Listed below are 12 crystals of three elements together with their c-axis product of resistivity and mean free path and maximum zone-centre phonon frequency without LO shift, as calculated in VASP 6.6.1 at the PBE level.

| crystal | c-axis product of resistivity and mean free path (×10⁻¹⁶ Ω m²) | max. phonon at Γ, no LO shift (cm⁻¹) |
|---|---|---|
| ZrMoN2 (P-6m2) | 19.43 | 596.5 |
| Al2PtRh (P4/mmm) | 24.05 | 373.5 |
| Al2CoCu (P-6m2) | 9.13 | 354.1 |
| BaZn2B2 (I4/mmm) | 26.75 | 422.1 |
| NbCo2Ru (P4/mmm) | 6.23 | 227.4 |
| TaVC2 (P-6m2) | 5.91 | 769.2 |
| Ti3CN2 (P-3m1) | 7.50 | 642.4 |
| YAg2P2 (I4/mmm) | 8.14 | 290.7 |
| Al2CuRh (P4/mmm) | 7.74 | 353.0 |
| YAu2P2 (I4/mmm) | 6.67 | 304.6 |
| ZnNiCu2 (P4/mmm) | 19.25 | 243.1 |
| VWC2 (P-6m2) | 4.60 | 739.1 |

Across the table, the c-axis product of resistivity and mean free path does not follow the maximum zone-centre phonon frequency without LO shift in any clear way. The mean c-axis product of resistivity and mean free path is 6.00 ×10⁻¹⁶ Ω m² among the 3 crystals that contain carbon and 14.15 ×10⁻¹⁶ Ω m² among those that do not.